The table below lists the maximum zone-centre phonon frequency without LO shift, minimum optical phonon frequency and volume per atom of 6 crystals that contain tantalum, calculated with SevenNet-0 in SevenNet.

| crystal | structure | max. phonon at Γ, no LO shift (cm⁻¹) | min. optical phonon at Γ (cm⁻¹) | volume per atom (Å³) |
|---|---|---|---|---|
| TaFeSn2O6 | P4/mmm | 653 | -192.9 | 12.9 |
| Ca2TaN3 | C2/m | 587 | -33.5 | 13.1 |
| Sr2ZrTaO6 | I4/m | 665 | -38.6 | 13.9 |
| Ta3AlRu8 | R3m | 366 | -78.7 | 15.5 |
| TaWMo2 | Cmm2 | 177 | 50.6 | 16.5 |
| Ta2S5 | Pmm2 | 433 | -79.8 | 22.6 |

Crystals with a higher maximum zone-centre phonon frequency without LO shift generally have a smaller volume per atom. Compared with TaFeSn2O6, Sr2ZrTaO6 has a higher maximum zone-centre phonon frequency without LO shift (665 cm⁻¹ versus 653 cm⁻¹) but a larger volume per atom (13.9 Å³ versus 12.9 Å³), contrary to the general pattern. At 22.6 Å³, Ta2S5 has the largest volume per atom in the table, and TaFeSn2O6, at 12.9 Å³, has the smallest. Imaginary phonon frequencies appear in the table with a negative sign. Their presence means that the structure, as given, is not stable.